The table below lists the Debye temperature, mean nearest-neighbour distance and Young's modulus of 11 crystals that contain lead, all calculated with SCAN in VASP 6.6.1.

| crystal | elastic Debye temperature (K) | mean nearest-neighbour distance (Å) | Young's modulus (GPa) |
|---|---|---|---|
| ZrAl2PbO6 (P4/mmm) | 670.0 | 1.98 | 351.3 |
| PbTiO3 (cubic perovskite) | 530.0 | 2.13 | 285.2 |
| Ba2TiPbO6 (Fm-3m) | 486.2 | 2.19 | 232.4 |
| PbZrO3 (cubic perovskite) | 446.2 | 2.25 | 220.8 |
| Ba2ZrPbO6 (P4/mmm) | 459.2 | 2.28 | 216.6 |
| Y3PbC (Pm-3m) | 348.2 | 2.65 | 151.4 |
| La3PbC (Pm-3m) | 261.5 | 2.83 | 106.4 |
| Pb2SeS (P4/mmm) | 218.2 | 3.03 | 79.2 |
| PbSe (rock salt) | 206.2 | 3.07 | 75.9 |
| SnPb3Te3Se (P4/mmm) | 195.6 | 3.14 | 68.6 |
| CsPbCl3 (cubic perovskite) | 165.6 | 3.05 | 29.3 |

The highest Young's modulus belongs to ZrAl2PbO6, with 351.3 GPa, and the lowest Young's modulus to CsPbCl3, with 29.3 GPa. On the whole, the Debye temperature goes up as the Young's modulus goes up. Expect some exceptions.

An exception to watch for is PbZrO3. Its Young's modulus of 220.8 GPa is above the 216.6 GPa of Ba2ZrPbO6, and still its Debye temperature (446.2 K) is lower than that of Ba2ZrPbO6 (459.2 K). If we take only the 5 crystals that contain oxygen, the Young's modulus averages 261.3 GPa. Over the remaining crystals it averages 85.1 GPa.